Lithium interstitials: maximum gap near the Fermi level, maximum shift of a host atom and defect formation energy

The maximum gap near the Fermi level, maximum shift of a host atom and defect formation energy given here for 8 lithium interstitials are computed values. They come from PBE calculations carried out with the unnamed code.

```json
[
  {"crystal": "GeSnO4", "crystal structure": "P2_1/c", "defect": "Li interstitial, cell of 37 atoms", "max. gap near the Fermi level (eV)": 0.9, "max. shift of a host atom (Å)": 0.1, "defect formation energy (eV)": -1.2},
  {"crystal": "GaInO3", "crystal structure": "C2/m", "defect": "Li interstitial, cell of 31 atoms", "max. gap near the Fermi level (eV)": 1.4, "max. shift of a host atom (Å)": 0.3, "defect formation energy (eV)": -0.8},
  {"crystal": "LiAuS", "crystal structure": "Fddd", "defect": "Li interstitial, cell of 25 atoms", "max. gap near the Fermi level (eV)": 1.4, "max. shift of a host atom (Å)": 0.4, "defect formation energy (eV)": 0.2},
  {"crystal": "Ga3AsP2", "crystal structure": "Cm", "defect": "Li interstitial, cell of 37 atoms", "max. gap near the Fermi level (eV)": 1.0, "max. shift of a host atom (Å)": 0.1, "defect formation energy (eV)": 0.5},
  {"crystal": "ZnCr2O4", "crystal structure": "I4_1/amd", "defect": "Li interstitial, cell of 29 atoms", "max. gap near the Fermi level (eV)": 1.2, "max. shift of a host atom (Å)": 0.3, "defect formation energy (eV)": 1.3},
  {"crystal": "CaO", "crystal structure": "I4/mmm", "defect": "Li interstitial, +3% biaxial strain in the (001) plane, cell of 33 atoms", "max. gap near the Fermi level (eV)": 3.6, "max. shift of a host atom (Å)": 0.3, "defect formation energy (eV)": 2.6},
  {"crystal": "LiSiNO", "crystal structure": "Pca2_1", "defect": "Li interstitial, cell of 33 atoms", "max. gap near the Fermi level (eV)": 4.5, "max. shift of a host atom (Å)": 1.0, "defect formation energy (eV)": 2.7},
  {"crystal": "LiF", "crystal structure": "rock salt", "defect": "Li interstitial, cell of 55 atoms", "max. gap near the Fermi level (eV)": 8.8, "max. shift of a host atom (Å)": 0.4, "defect formation energy (eV)": 4.8}
]
```

- The maximum gap near the Fermi level of the Li interstitial in LiF is the largest in this set, at 8.8 eV. At the other end, the Li interstitial in GeSnO4 has a maximum gap near the Fermi level of 0.9 eV.
- In this table, maximum shift of a host atom and maximum gap near the Fermi level mostly rise together. A few crystals may depart from this.
- The trend does not hold for the Li interstitial in LiAuS and the Li interstitial in CaO. The Li interstitial in LiAuS has a larger maximum shift of a host atom than the Li interstitial in CaO (0.4 Å and 0.3 Å). Its maximum gap near the Fermi level of 1.4 eV is still smaller than the 3.6 eV of the Li interstitial in CaO.
- Of the crystals listed, 3 contain lithium. These have a mean maximum gap near the Fermi level of 4.9 eV, compared with 1.6 eV for the remainder.

The defect energies refer to neutral defects. Atoms are taken from or given to the pure elements.